The table covers 9 point defects in crystals that contain arsenic. For each one it lists the distance to the site's neighbours and change in volume per atom, as calculated in SevenNet with SevenNet-l3i5.

\begin{tabular}{lrrrr}
\hline
crystal & crystal structure & defect & mean distance to neighbours (Å) & change in volume (\%) \\
\hline
In2SbAs & R3m & Hg-doped, cell of 28 atoms & 2.74 & -0.4 \\
AlIn2Sb2As & P3m1 & 12.5\% Mg & 2.71 & -0.6 \\
TaNb3As2P2 & Pmm2 & 25\% Si & 2.61 & -0.5 \\
Nb3AsP2 & C2 & 8.33\% Si & 2.60 & 0.4 \\
AlGaSbAs & Pmm2 & 25\% Fe & 2.55 & -0.9 \\
Ga2AsP & Cm & 25\% Se, −0.75\% biaxial strain in the (11-20) plane & 2.54 & 1.1 \\
Al2BAs3 & P3m1 & Si-doped, cell of 36 atoms & 2.49 & 2.0 \\
NaFeAs & P4/nmm & 25\% Cu & 2.46 & 2.7 \\
InAs & zinc blende & Ru-doped, cell of 32 atoms & 2.39 & -3.1 \\
\hline
\end{tabular}

Of all the crystals listed, NaFeAs with 25% Cu has the largest change in volume per atom (2.7 %) and Ru-doped InAs the smallest (-3.1 %). For this set of crystals, change in volume per atom and distance to the site's neighbours appear to be unrelated. Averaged over the 3 crystals that contain indium, the change in volume per atom is -1.4 %, compared with 0.8 % for the remaining ones.